We calculated the minimum direct gap and effective hole mass of 7 crystals that contain silicon with PBEsol+U in SIESTA 5.4.2. The results are collected in the table below. Before these calculations, the structures had been relaxed with PBEsol, which is a different method.

| crystal | minimum direct gap (eV) | hole mass (mₑ) |
|---|---|---|
| ZrHf2SiO8 (I-4m2) | 4.1 | 2.788 |
| Hf2SiGeO8 (I-4m2) | 4.8 | 2.507 |
| Si3GeO8 (C2) | 4.8 | 2.323 |
| Hf2TiSiO8 (I-4m2) | 4.0 | 4.180 |
| Si3GeO8 (P2) | 4.1 | 1.054 |
| Hf2SiSnO8 (I-4m2) | 3.5 | 3.106 |
| Si3SnO8 (C2) | 3.5 | 3.784 |

As a rule of thumb for this table, the larger the effective hole mass, the smaller the minimum direct gap. Not every pair of crystals follows it. Compare Hf2SiGeO8 and Si3GeO8 (P2). Hf2SiGeO8 has the larger effective hole mass, 2.507 mₑ against 1.054 mₑ. Its minimum direct gap, however, is larger: 4.8 eV against 4.1 eV.

Hf2TiSiO8 has the largest effective hole mass, 4.180 mₑ. Si3GeO8 (P2) has the smallest, 1.054 mₑ. For the 3 crystals that contain germanium, the mean effective hole mass is 1.961 mₑ, compared with 3.464 mₑ for the others.